## Table of shear moduli for crystals that contain sulfur

This table holds calculated shear moduli for 10 crystals that contain sulfur. I ran the calculations in GPAW at the PBEsol level. The mean atomic mass is listed for reference and follows from the formula alone.

\begin{tabular}{lrr}
\hline
crystal & mean atomic mass (u) & shear modulus (GPa) \\
\hline
Cd4TeSe2S (P-42m) & 95.91 & 15.5 \\
NaLiS2 (C2/m) & 23.51 & 20.3 \\
AlGaIn2SeS3 (Pm) & 62.69 & 23.4 \\
CdZnS2 (R3m) & 60.48 & 23.9 \\
Ge5Te4S (Cm) & 90.56 & 31.9 \\
Al2GaAg3S6 (P31m) & 53.30 & 33.1 \\
ZnS (zinc blende) & 48.72 & 34.7 \\
ZrSiS4 (I4\_1/amd) & 41.26 & 42.0 \\
CaMgS2 (P4/mmm) & 32.13 & 45.6 \\
ZrHfSi2S2 (Imma) & 65.00 & 93.8 \\
\hline
\end{tabular}

In these data the mean atomic mass shows no clear dependence on the shear modulus.